The volume per atom, effective electron mass and formation energy of 15 crystals that contain cadmium were computed at the PBE+D3 level with CP2K 2026.2. The table below collects the results.

| crystal | volume per atom (Å³) | electron mass (mₑ) | formation energy (eV/atom) |
|---|---|---|---|
| Zn2Cd2Te3S (Cm) | 29.2 | 0.072 | -0.5727 |
| Cd2SeS (P3m1) | 26.9 | 0.084 | -0.6792 |
| MgZn2Cd3O6 (Cm) | 14.4 | 0.095 | -1.4166 |
| Mg2Cd2Te3Se (C2) | 32.6 | 0.109 | -0.7348 |
| MgCdTeSe (I2_12_12_1) | 30.9 | 0.117 | -0.7885 |
| Zn2Cd2SeS3 (Pm) | 23.2 | 0.124 | -0.7525 |
| CdSnO3 (C2/m) | 13.8 | 0.142 | -1.2960 |
| ZnCdSn2O6 (R3) | 12.7 | 0.150 | -1.3987 |
| ZnCdSn2O6 (Cm) | 13.5 | 0.158 | -1.3734 |
| Cd2SbPS6 (Cm) | 23.5 | 0.240 | -0.3721 |
| Li4ZnCdCl8 (F-43m) | 20.6 | 0.405 | -1.6631 |
| Li2CdCl4 (spinel) | 21.6 | 0.407 | -1.6553 |
| MgCdCl4 (C2/m) | 24.0 | 0.418 | -1.5590 |
| CaMgCd2Cl8 (P2/m) | 25.2 | 0.439 | -1.7049 |
| CaCdCl4 (C2/m) | 26.4 | 0.465 | -1.8662 |

At 0.465 mₑ, CaCdCl4 showed the largest effective electron mass of the table. Zn2Cd2Te3S showed the smallest effective electron mass, at 0.072 mₑ. A higher formation energy generally went together with a smaller effective electron mass. One exception was Cd2SbPS6: its formation energy was higher than that of MgZn2Cd3O6 (-0.3721 eV/atom against -1.4166 eV/atom), yet its effective electron mass was larger (0.240 mₑ against 0.095 mₑ). Of the entries, 5 contain chlorine. Their mean effective electron mass was 0.427 mₑ, compared with 0.129 mₑ for the others.